# Computed minimum direct gap and electronic permittivity across crystals that contain copper

Set: 7 crystals that contain copper. Quantities: minimum direct gap and electronic permittivity. Source: EV93 calculations in VASP 6.6.1. Before these calculations, the geometries were relaxed with r2SCAN. Mean atomic mass comes from the formula, not from the calculations.

```
crystal             minimum direct gap (eV)  electronic relative permittivity  mean atomic mass (u)
CuBC4N4 (P-43m)                       3.355                              3.17                    18
Al2CuAgO4 (P-6m2)                     2.021                              5.47                    36
Sc2CuAgO4 (P-6m2)                     2.419                              5.64                    41
AlGaCu2S4 (I-4)                       1.698                              6.67                    44
Sr2Cu2SeSF2 (P4mm)                    1.894                              5.27                    56
LaCuO2 (P6_3/mmc)                     2.687                              4.65                    59
CuAgBi2O4 (P-6m2)                     1.558                              6.10                    82
```

The minimum direct gap is largest for CuBC4N4 and smallest for CuAgBi2O4. The two values are 3.355 eV and 1.558 eV. In most cases, where the minimum direct gap is larger, the electronic permittivity is lower. The trend fails for Sc2CuAgO4 against Sr2Cu2SeSF2. Minimum direct gap: 2.419 eV and 1.894 eV. Electronic permittivity: 5.64 and 5.27. The electronic permittivity of Sc2CuAgO4 is higher despite the larger minimum direct gap.